### Calculated band gaps of crystals that contain hafnium

The band gaps given here for 9 crystals that contain hafnium are calculated values, obtained with LDA in GPAW with local orbitals. The structures used had been relaxed beforehand with r2SCAN+D3(BJ). The mean atomic mass is not a result of the calculations but follows from the chemical formula. Band gaps calculated with LDA are usually smaller than measured ones.

```
crystal,structure,mean atomic mass (u),band gap (eV)
HfCl4,P2/c,64,3.718
ZrHfCl8,P2,55,3.375
HfPtS4,P-3m1,84,0.529
Hf2TiS6,C2/m,66,0.356
Hf2Se3S,Pm,104,0.321
Hf2TaNbTe8,C2/m,138,0.000
Hf2Mo2Te5S3,Pm,107,0.000
HfNbTe4,P2/m,130,0.000
HfTeS,P2_1/m,113,0.000
```

A general tendency is observed for the band gap to fall as the mean atomic mass rises. One departure is seen for HfCl4, whose mean atomic mass of 64 u is higher than the 55 u of ZrHfCl8, while its band gap of 3.718 eV is larger than the 3.375 eV of ZrHfCl8. Averaged over the 4 crystals that contain tellurium, the band gap is 0.000 eV, compared with 1.660 eV for the rest of the table.